Using the unnamed code and PBEsol, we determined the minimum direct gap and density of 8 crystals that contain oxygen. The table summarizes these results.

| crystal | structure | minimum direct gap (eV) | density (g/cm³) |
|---|---|---|---|
| KNa2LiO2 | I4mm | 1.89 | 2.112 |
| MnAl2O4 | spinel | 2.31 | 4.196 |
| YTaO4 | Pmn2_1 | 4.55 | 4.258 |
| Sr2MgB2O6 | C2/m | 4.69 | 4.278 |
| MoO3 | P2_1/c | 1.34 | 4.385 |
| ZnAlGaO4 | R3m | 1.90 | 5.198 |
| LaScO3 | Pnma | 3.93 | 5.894 |
| BaSrHfTiO6 | P4/nmm | 1.85 | 6.894 |

No clear relation between the minimum direct gap and the density was found in this table. The crystals KNa2LiO2 and ZnAlGaO4 had nearly the same minimum direct gap (1.89 eV and 1.90 eV) but clearly different values of density (2.112 g/cm³ and 5.198 g/cm³).